This table gives calculated values of the density of states near the Fermi level, net spin moment per atom and density for 10 crystals of space group R-3. All values come from PBEsol calculations run in the unnamed plane-wave code.

| crystal | DOS within 0.2 eV of the Fermi level (states/eV per atom) | net moment per atom (μB) | density (g/cm³) |
|---|---|---|---|
| La2MnCoO6 | 0.5 | 0.60 | 7.2 |
| NiMoO3 | 0.4 | 0.21 | 6.8 |
| MnSnO3 | 0.3 | 1.00 | 6.2 |
| Ba2SrRuO6 | 0.6 | 0.20 | 6.1 |
| VPbB2O6 | 0.5 | 0.10 | 5.6 |
| Ba2SrRuSe6 | 0.8 | 0.21 | 5.6 |
| TiFeO3 | 0.4 | 0.80 | 5.0 |
| Ba2SrRuS6 | 1.0 | 0.28 | 4.4 |
| CuMoF6 | 0.8 | 0.12 | 4.3 |
| MgMoF6 | 0.9 | 0.25 | 3.2 |

- Of all crystals in the table, Ba2SrRuS6 has the highest density of states near the Fermi level (1.0 states/eV per atom), and MnSnO3 has the lowest density of states near the Fermi level (0.3 states/eV per atom).
- The density of states near the Fermi level and the density tend to move in opposite directions in this table, although not every pair of crystals follows the pattern.
- Ba2SrRuO6 and TiFeO3 go against this tendency. The density of states near the Fermi level is 0.6 states/eV per atom for Ba2SrRuO6 and 0.4 states/eV per atom for TiFeO3, so it is higher for Ba2SrRuO6, but the density of Ba2SrRuO6 is higher: 6.1 g/cm³ compared with 5.0 g/cm³.
- Look at the series Ba2SrRuO6 0.6 states/eV per atom, Ba2SrRuS6 1.0 states/eV per atom, Ba2SrRuSe6 0.8 states/eV per atom. One element goes down its group, and the density of states near the Fermi level does not change in one direction only.